## Density and lattice parameter a of crystals with the cubic perovskite structure that contain fluorine

Below, the density and lattice parameter a of 10 crystals with the cubic perovskite structure that contain fluorine are shown. These values were obtained from PBEsol calculations in VASP. Unlike the other columns, the mean atomic mass is taken from the formula. No calculation is needed for it.

| crystal | mean atomic mass (u) | density (g/cm³) | a (Å) |
|---|---|---|---|
| NaSnF3 | 39.74 | 3.67 | 4.4805 |
| CaLiF3 | 20.80 | 3.43 | 3.6941 |
| AgPdF3 | 54.26 | 6.27 | 4.1566 |
| NaCaF3 | 24.01 | 2.38 | 4.3782 |
| KMgF3 | 24.08 | 3.17 | 3.9824 |
| TlPbF3 | 93.71 | 7.67 | 4.6630 |
| KFeF3 | 30.39 | 3.71 | 4.0835 |
| KZnF3 | 32.29 | 4.02 | 4.0561 |
| AgHgF3 | 73.09 | 6.87 | 4.4538 |
| NaMgF3 | 20.86 | 2.92 | 3.8979 |

A tendency is seen between lattice parameter a and mean atomic mass. Where the lattice parameter a is larger, the mean atomic mass is mostly higher too. NaCaF3 is an exception. Its lattice parameter a is larger than that of KZnF3 (4.3782 Å against 4.0561 Å). Yet its mean atomic mass, 24.01 u, is lower than that of KZnF3, 32.29 u. Of all entries, the lattice parameter a of TlPbF3 is largest (4.6630 Å). That of CaLiF3 is smallest (3.6941 Å). Nearly equal lattice parameter a does not mean equal mean atomic mass here. NaSnF3 has 4.4805 Å and 39.74 u. AgHgF3 has 4.4538 Å and 73.09 u.